**Crystals that contain manganese compared by maximum atomic spin moment and band gap on the k-point mesh**

We calculated the maximum atomic spin moment and band gap on the k-point mesh of 16 crystals that contain manganese with r2SCAN in VASP, and the table summarizes the results. All structures used here were first relaxed with PBE+U. A gap below 0.1 eV counts as zero. The mean atomic mass in the table is not a result of the calculations. It follows directly from the formula.

```json
[
  {"crystal": "NaLi5Mn3F18", "structure": "C2", "max. spin moment of an atom (μB)": 2.8, "gap on the k-point mesh (eV)": 3.23, "mean atomic mass (u)": 20.9},
  {"crystal": "CaMnB2O6", "structure": "R-3", "max. spin moment of an atom (μB)": 2.9, "gap on the k-point mesh (eV)": 2.21, "mean atomic mass (u)": 21.3},
  {"crystal": "Li2Mn3O6", "structure": "P-1", "max. spin moment of an atom (μB)": 3.7, "gap on the k-point mesh (eV)": 0.97, "mean atomic mass (u)": 25.0},
  {"crystal": "K2MnCrF10", "structure": "Pmc2_1", "max. spin moment of an atom (μB)": 2.8, "gap on the k-point mesh (eV)": 0.78, "mean atomic mass (u)": 26.8},
  {"crystal": "CaMn2F8", "structure": "I422", "max. spin moment of an atom (μB)": 3.8, "gap on the k-point mesh (eV)": 3.02, "mean atomic mass (u)": 27.4},
  {"crystal": "NaMnNiF6", "structure": "C2/c", "max. spin moment of an atom (μB)": 3.8, "gap on the k-point mesh (eV)": 0.42, "mean atomic mass (u)": 27.8},
  {"crystal": "NaMn7O12", "structure": "Im-3", "max. spin moment of an atom (μB)": 3.8, "gap on the k-point mesh (eV)": 0.00, "mean atomic mass (u)": 30.0},
  {"crystal": "MnCr8Co3O16", "structure": "P-4m2", "max. spin moment of an atom (μB)": 4.4, "gap on the k-point mesh (eV)": 1.62, "mean atomic mass (u)": 32.3},
  {"crystal": "Mn4ZnFeO8", "structure": "F-43m", "max. spin moment of an atom (μB)": 4.0, "gap on the k-point mesh (eV)": 0.00, "mean atomic mass (u)": 33.5},
  {"crystal": "Mn6NiSnO12", "structure": "Cm", "max. spin moment of an atom (μB)": 3.9, "gap on the k-point mesh (eV)": 0.00, "mean atomic mass (u)": 35.0},
  {"crystal": "Nb2Mn2Fe2O9", "structure": "P-3c1", "max. spin moment of an atom (μB)": 4.5, "gap on the k-point mesh (eV)": 0.00, "mean atomic mass (u)": 36.8},
  {"crystal": "MnCu2O3", "structure": "Pmmn", "max. spin moment of an atom (μB)": 4.4, "gap on the k-point mesh (eV)": 0.00, "mean atomic mass (u)": 38.3},
  {"crystal": "Mn7AgRh2O12", "structure": "C2", "max. spin moment of an atom (μB)": 4.5, "gap on the k-point mesh (eV)": 0.00, "mean atomic mass (u)": 40.5},
  {"crystal": "Mn6BiO8", "structure": "Fm-3m", "max. spin moment of an atom (μB)": 4.3, "gap on the k-point mesh (eV)": 0.00, "mean atomic mass (u)": 44.4},
  {"crystal": "BaYMn2O5", "structure": "P4/nmm", "max. spin moment of an atom (μB)": 4.2, "gap on the k-point mesh (eV)": 0.00, "mean atomic mass (u)": 46.2},
  {"crystal": "Mn2Fe2Bi2O9", "structure": "P2_1/c", "max. spin moment of an atom (μB)": 3.9, "gap on the k-point mesh (eV)": 0.74, "mean atomic mass (u)": 52.2}
]
```

The maximum atomic spin moment and the mean atomic mass tend to go together in this table: a larger maximum atomic spin moment usually comes with a higher mean atomic mass. The trend does not hold for MnCr8Co3O16 and Mn2Fe2Bi2O9. The maximum atomic spin moment is 4.4 μB for MnCr8Co3O16 and 3.9 μB for Mn2Fe2Bi2O9, while the mean atomic mass is 32.3 u and 52.2 u respectively, so the mean atomic mass of MnCr8Co3O16 is lower. Nb2Mn2Fe2O9 and BaYMn2O5 do not follow the tendency either. Although the maximum atomic spin moment of Nb2Mn2Fe2O9 is larger (4.5 μB versus 4.2 μB), Nb2Mn2Fe2O9 has a mean atomic mass that is lower than that of BaYMn2O5, 36.8 u versus 46.2 u. Of the crystals in the table, 4 contain fluorine. Their mean maximum atomic spin moment is 3.3 μB, while the others average 4.0 μB.